# Results for point defects in crystals that contain antimony: distance to the site's neighbours and change in volume per atom

Below are 7 point defects in crystals that contain antimony with their distance to the site's neighbours and change in volume per atom, as calculated in VASP with rev-vdW-DF2.

```
crystal,crystal structure,defect,mean distance to neighbours (Å),change in volume (%)
InGe2SbTe5,P3m1,20% Bi,2.810,-0.2
ScGe2SbTe5,P3m1,"Cl-doped, cell of 36 atoms",3.130,-0.4
GeBi2Sb2Te7,P3m1,"Ti-doped, cell of 36 atoms",2.871,-0.8
BiSbTe3,P3m1,3.7% As,3.079,-1.0
GeSb2Te3S,R3m,"As-doped, cell of 28 atoms",3.038,-1.2
MnSb2Se4,C2/m,12.5% Ti,2.643,-3.6
Sb4Te5Se,C2/m,25% Si,2.881,-4.9
```

In terms of distance to the site's neighbours, MnSb2Se4 with 12.5% Ti sits at the low end with 2.643 Å and Cl-doped ScGe2SbTe5 at the high end with 3.130 Å. There is no clear pattern linking the distance to the site's neighbours to the change in volume per atom in this table.